The following table gathers 9 crystals that contain hafnium, together with their density and mean nearest-neighbour distance as calculated at the SevenNet-0+D3(BJ) level in SevenNet 0.13.0. The mean atomic mass in the table is not a result of the calculations, since it follows directly from the chemical formula.

| crystal | density (g/cm³) | mean nearest-neighbour distance (Å) | mean atomic mass (u) |
|---|---|---|---|
| Cs2HfI6 (Fm-3m) | 5.2 | 3.123 | 133.97 |
| HfSeS (P2/m) | 7.0 | 2.582 | 96.51 |
| HfTi2Ni3Sn3 (Imm2) | 8.5 | 2.537 | 89.60 |
| Hf2SnO6 (P-3m1) | 9.6 | 2.187 | 63.52 |
| SrHfO3 (I4/mcm) | 7.6 | 2.184 | 62.82 |
| ZrHf2TiO8 (P2/m) | 7.1 | 2.039 | 52.01 |
| Zr3HfO8 (P-42m) | 7.1 | 2.077 | 48.35 |
| HfSiGe2O8 (Immm) | 6.7 | 1.861 | 39.99 |
| ZrHfSi2O8 (I-4m2) | 5.7 | 1.717 | 37.82 |

The mean nearest-neighbour distance is largest for Cs2HfI6, at 3.123 Å, and smallest for ZrHfSi2O8, at 1.717 Å. On the whole, the mean atomic mass rises along with the mean nearest-neighbour distance: where the mean nearest-neighbour distance is larger, the mean atomic mass is usually higher too. Contrary to this tendency, Zr3HfO8 has a larger mean nearest-neighbour distance than ZrHf2TiO8 (2.077 Å against 2.039 Å), while its mean atomic mass is lower (48.35 u against 52.01 u).